For 14 crystals of space group Pmmm that contain iridium I computed the lattice parameter a and density of states near the Fermi level with PBEsol in VASP. The table gives the results.

```
crystal     a (Å)  DOS within 0.2 eV of the Fermi level (states/eV per atom)
Ni2CuIr      2.58                                                      1.411
NiPtIr2      2.70                                                      1.283
Al3CuPtIr    2.82                                                      0.340
Ta2AlIr      2.85                                                      0.627
Al5Ir        2.87                                                      0.374
Al4Co2NiIr   2.89                                                      0.461
Al4CoNi2Ir   2.90                                                      0.445
Lu2CoIrC2    3.56                                                      0.493
AlCoNiIr     3.58                                                      1.219
FeCoPdIr     3.61                                                      1.128
TiCoNiIr     3.63                                                      0.857
NbCoNiIr     3.67                                                      0.667
TaCoNiIr     3.67                                                      0.653
InCuAgIr     3.82                                                      0.275
```

InCuAgIr has the largest lattice parameter a in the table (3.82 Å), and Ni2CuIr has the smallest lattice parameter a (2.58 Å). Knowing the lattice parameter a of a crystal here says little about its density of states near the Fermi level. For Lu2CoIrC2 the lattice parameter a is 3.56 Å and the density of states near the Fermi level 0.493 states/eV per atom. For AlCoNiIr the lattice parameter a is similar at 3.58 Å, but the density of states near the Fermi level is clearly different at 1.219 states/eV per atom. I cannot tell from calculations of this kind whether all of these crystals can be made, and some exist only on paper.